### Calculated band gap, mean nearest-neighbour distance and formation energy of crystals of space group P-42m that contain selenium

I calculated the band gap, mean nearest-neighbour distance and formation energy of 11 crystals of space group P-42m that contain selenium with PBEsol, using VASP, and put the results in the table below. The average atomic mass is fixed by the formula, so it doesn't depend on the calculations.

```
crystal     band gap (eV)  mean nearest-neighbour distance (Å)  formation energy (eV/atom)  mean atomic mass (u)
ZrHf3Se8              0.3                                 2.64                      -1.058                104.87
ZrHf2TiSe8            0.2                                 2.58                      -1.004                 93.99
Zn4TeSeS2             1.1                                 2.40                      -0.630                 66.53
Ga2CdSe4              1.0                                 2.46                      -0.567                 81.11
In2CdSe4              0.9                                 2.61                      -0.530                 93.99
Zn4Te2SeS             0.9                                 2.44                      -0.527                 78.47
Cd4Te2SeS             0.4                                 2.63                      -0.458                101.98
Li2AuAsSe4            0.0                                 2.44                      -0.393                 75.21
FeCu3Se2S2            0.0                                 2.28                      -0.248                 58.57
Hg4TeSe2S             0.0                                 2.63                      -0.165                140.00
Hg4Te2SeS             0.0                                 2.66                      -0.145                146.07
```

I see a tendency for a higher mean atomic mass to come with a larger mean nearest-neighbour distance, with a few entries that don't follow it. One case that doesn't fit is Hg4TeSe2S compared with ZrHf3Se8. The mean atomic mass of Hg4TeSe2S is 140.00 u and that of ZrHf3Se8 is 104.87 u, but the mean nearest-neighbour distance of Hg4TeSe2S (2.63 Å) is smaller than the 2.64 Å of ZrHf3Se8. I get the largest mean nearest-neighbour distance for Hg4Te2SeS, 2.66 Å, and the smallest mean nearest-neighbour distance for FeCu3Se2S2, 2.28 Å. Going down the group (Zn4Te2SeS 2.44 Å, Cd4Te2SeS 2.63 Å, Hg4Te2SeS 2.66 Å), the mean nearest-neighbour distance rises at every step.